**Calculated substitution energy and distance to the site's neighbours of germanium-doped crystals that contain carbon**

For 10 germanium-doped crystals that contain carbon, the table reports substitution energy and distance to the site's neighbours as obtained from calculations with PET-OMat-S. These calculations were carried out in UPET.

```
crystal      crystal structure                      defect  substitution energy (eV)  mean distance to neighbours (Å)
CdCN2                     R-3m  Ge-doped, cell of 64 atoms                       3.1                             1.69
MnCN2                     R-3m  Ge-doped, cell of 32 atoms                       3.8                             1.77
C                      diamond  Ge-doped, cell of 54 atoms                       6.7                             1.78
VGaC2                      R3m  Ge-doped, cell of 28 atoms                       1.2                             2.00
TiMo3C2N2                P-3m1  Ge-doped, cell of 32 atoms                       3.4                             2.37
ZrHfC2                    R-3m  Ge-doped, cell of 64 atoms                       2.9                             2.51
TiV3Al2C2                 P3m1  Ge-doped, cell of 32 atoms                       0.0                             2.83
TiNbAlC                  P-6m2  Ge-doped, cell of 32 atoms                      -0.4                             2.97
Ti3Ta3Al2C4               P3m1  Ge-doped, cell of 48 atoms                       0.1                             2.98
Ti4AlSbC2                P-6m2  Ge-doped, cell of 32 atoms                      -0.5                             3.01
```

Crystals with a higher substitution energy tend to have a smaller distance to the site's neighbours. Ge-doped C runs against this tendency when compared with Ge-doped CdCN2. Its substitution energy is higher, with 6.7 eV as opposed to 3.1 eV. Its distance to the site's neighbours, however, is larger, with 1.78 Å as opposed to 1.69 Å. Each defect is taken as neutral. Its energy is defined for atoms exchanged with the pure elements.